Computed band gaps of crystals of space group C2

The following table gives the band gaps for 8 crystals of space group C2. These values come from r2SCANh calculations carried out in VASP. The geometries entering these calculations had been relaxed with PBEsol. The mean atomic mass follows from the formula alone and does not depend on the calculations.

```
crystal	band gap (eV)	mean atomic mass (u)
Ga2Cd2BiSbS8	1.544	67.96
Lu2NbVO8	3.865	51.81
Sc2Cu2SeS3	1.961	49.02
HfSi2O6	6.592	36.74
ScInSi2O7	5.217	29.81
ZrSi2O6	6.681	27.04
Si2GeO6	6.427	24.98
TiSi2O6	5.689	22.23
```

The band gap spans from 1.544 eV for Ga2Cd2BiSbS8 to 6.681 eV for ZrSi2O6. The mean atomic mass mostly decreases as the band gap increases. The trend does not hold for HfSi2O6 and TiSi2O6. Although the band gap of HfSi2O6 is larger (6.592 eV compared with 5.689 eV), its mean atomic mass is higher, at 36.74 u against 22.23 u. Along the series TiSi2O6 5.689 eV, ZrSi2O6 6.681 eV, HfSi2O6 6.592 eV, the band gap changes direction as the element moves down its group.